Films with (010) faces that contain silicon, calculated density of states near the Fermi level, work function, surface energy and mean nearest-neighbour distance

Calculations with PBEsol in VASP gave the density of states near the Fermi level, work function, surface energy and mean nearest-neighbour distance shown here. The set covers 13 films with (010) faces that contain silicon.

<table>
<tr><th>crystal</th><th>crystal structure</th><th>film</th><th>DOS within 0.2 eV of the Fermi level (states/eV per atom)</th><th>work function (eV)</th><th>surface energy (J/m²)</th><th>mean nearest-neighbour distance (Å)</th></tr>
<tr><td>ZrWSi(010)</td><td>Ima2</td><td>6.2 Å</td><td>1.17</td><td>3.477</td><td>3.01</td><td>2.509</td></tr>
<tr><td>TiVSi2(010)</td><td>Cmmm</td><td>4.2 Å</td><td>0.82</td><td>3.930</td><td>1.42</td><td>2.514</td></tr>
<tr><td>HfTaSi(010)</td><td>Pnma</td><td>7.2 Å</td><td>0.79</td><td>3.867</td><td>2.81</td><td>2.616</td></tr>
<tr><td>Ti2SiGe(010)</td><td>Cmmm</td><td>8.6 Å</td><td>0.75</td><td>3.772</td><td>1.24</td><td>2.610</td></tr>
<tr><td>W3Si5Ge(010)</td><td>Cm</td><td>6.8 Å</td><td>0.70</td><td>4.410</td><td>2.42</td><td>2.529</td></tr>
<tr><td>Y2AlSi2Sn(010)</td><td>C2/m</td><td>4.2 Å</td><td>0.53</td><td>3.349</td><td>1.10</td><td>2.665</td></tr>
<tr><td>W2Si3Ge(010)</td><td>Amm2</td><td>9.1 Å</td><td>0.53</td><td>4.459</td><td>2.35</td><td>2.529</td></tr>
<tr><td>NbW2MoSi8(010)</td><td>Cmmm</td><td>7.9 Å</td><td>0.52</td><td>4.440</td><td>2.52</td><td>2.524</td></tr>
<tr><td>PtIrSiGe(010)</td><td>P2_1/m</td><td>7.2 Å</td><td>0.46</td><td>4.847</td><td>1.91</td><td>2.377</td></tr>
<tr><td>W3MoSi8(010)</td><td>Cmmm</td><td>11.7 Å</td><td>0.45</td><td>4.484</td><td>2.77</td><td>2.550</td></tr>
<tr><td>PtIrSi2(010)</td><td>P2_1/m</td><td>5.3 Å</td><td>0.44</td><td>4.901</td><td>2.12</td><td>2.352</td></tr>
<tr><td>Pd2SiGe(010)</td><td>P2_1/m</td><td>5.2 Å</td><td>0.42</td><td>4.602</td><td>1.39</td><td>2.401</td></tr>
<tr><td>PtSi(010)</td><td>Pnma</td><td>7.2 Å</td><td>0.37</td><td>4.941</td><td>1.72</td><td>2.372</td></tr>
</table>

The mean nearest-neighbour distance is largest for Y2AlSi2Sn(010) and smallest for PtIrSi2(010). The two values are 2.665 Å and 2.352 Å. In most cases, where the mean nearest-neighbour distance is larger, the work function is smaller. Compare W3MoSi8(010) and ZrWSi(010). W3MoSi8(010) has the larger mean nearest-neighbour distance, 2.550 Å against 2.509 Å. Its work function, 4.484 eV, is still larger than the 3.477 eV of ZrWSi(010).